A table of defect formation energy, maximum gap near the Fermi level, outward shift of the neighbours and maximum shift of a host atom for hafnium vacancies

Listed in the table are the defect formation energy, maximum gap near the Fermi level, outward shift of the neighbours and maximum shift of a host atom of 10 hafnium vacancies, computed with PBE+D3(BJ) using the VASP 6.6.1 code.

| crystal | crystal structure | defect | defect formation energy (eV) | max. gap near the Fermi level (eV) | mean outward shift of neighbours (Å) | max. shift of a host atom (Å) |
|---|---|---|---|---|---|---|
| HfCl4 | P2/c | Hf vacancy, cell of 29 atoms | 0.72 | 1.936 | -0.406 | 2.21 |
| HfSe2 | CdI2 type | Hf vacancy, −0.5% biaxial strain in the (0001) plane, cell of 26 atoms | 2.12 | 0.450 | 0.013 | 1.04 |
| HfS2 | CdI2 type | Hf vacancy, cell of 26 atoms | 2.19 | 1.090 | -0.043 | 0.84 |
| ZrHf2Se3S3 | P3m1 | Hf vacancy (site 1 of 2), cell of 35 atoms | 6.46 | 0.436 | 0.183 | 1.07 |
| Hf3SeS5 | Cm | Hf vacancy (next to 4 S and 2 Se), cell of 26 atoms | 6.81 | 0.963 | 0.079 | 1.01 |
| HfPtS4 | C2/m | Hf vacancy, cell of 35 atoms | 6.85 | 0.538 | -0.385 | 0.78 |
| ZrHf3SeS7 | Cm | Hf vacancy (site 3 of 3), cell of 23 atoms | 6.99 | 0.644 | 0.020 | 0.90 |
| ZrHfS4 | P-3m1 | Hf vacancy, +1.5% biaxial strain in the (0001) plane, cell of 23 atoms | 7.29 | 0.849 | -0.273 | 1.73 |
| HfSeS | P3m1 | Hf vacancy (next to 6 S), cell of 35 atoms | 7.46 | 0.250 | 0.283 | 1.16 |
| Hf2TiS6 | C2/m | Hf vacancy, cell of 26 atoms | 7.92 | 0.488 | 0.023 | 0.76 |

The Hf vacancy in HfSeS stands out with the largest outward shift of the neighbours in the table (0.283 Å), while the smallest outward shift of the neighbours belongs to the Hf vacancy in HfCl4 (-0.406 Å). As a rule, though not without exceptions, the crystals whose maximum gap near the Fermi level is larger have a smaller outward shift of the neighbours. Not every pair follows this pattern. Compare the Hf vacancy in Hf3SeS5 and the Hf vacancy in HfSe2: the Hf vacancy in Hf3SeS5 has the larger maximum gap near the Fermi level, 0.963 eV to 0.450 eV, and still its outward shift of the neighbours, 0.079 Å, is larger than the 0.013 Å of the Hf vacancy in HfSe2. Comparing the Hf vacancy in HfS2 with the Hf vacancy in HfPtS4 gives another counterexample. The maximum gap near the Fermi level of the Hf vacancy in HfS2, at 1.090 eV, is larger than the 0.538 eV of the Hf vacancy in HfPtS4, whereas its outward shift of the neighbours, at -0.043 Å, is larger than the -0.385 Å found for the Hf vacancy in HfPtS4. The mean outward shift of the neighbours is 0.116 Å for the 5 crystals that contain selenium and -0.217 Å for all other crystals in the table. Each defect here is neutral, and its energy is counted for atoms exchanged with the pure elements.